Calculated volume per atom and band gap for crystals that contain oxygen

This memo covers 10 crystals that contain oxygen. For each one the table gives volume per atom and band gap, as calculated with PBEsol+SOC in the unnamed plane-wave code.

| crystal | volume per atom (Å³) | band gap (eV) |
|---|---|---|
| In2O (Pn-3m) | 21.1 | 0.000 |
| WO3 (ReO3 type) | 13.7 | 0.397 |
| HfSiO4 (I4_1/amd) | 10.8 | 5.370 |
| Cu2O (Pn-3m) | 12.5 | 0.474 |
| ZrO2 (P4_2/nmc) | 11.1 | 3.998 |
| KLaSn2O6 (P4/mmm) | 13.4 | 1.501 |
| TiO2 (P4_2/nmc) | 9.7 | 2.452 |
| HfO2 (P4_2/nmc) | 10.9 | 4.584 |
| BaSrTi2O6 (R3m) | 12.2 | 2.118 |
| Li2O (Pn-3m) | 11.8 | 2.686 |

In most cases a larger band gap goes along with a smaller volume per atom. The trend breaks for ZrO2 and TiO2. With 3.998 eV against 2.452 eV, the band gap of ZrO2 is larger, while its volume per atom of 11.1 Å³ is larger than the 9.7 Å³ of TiO2.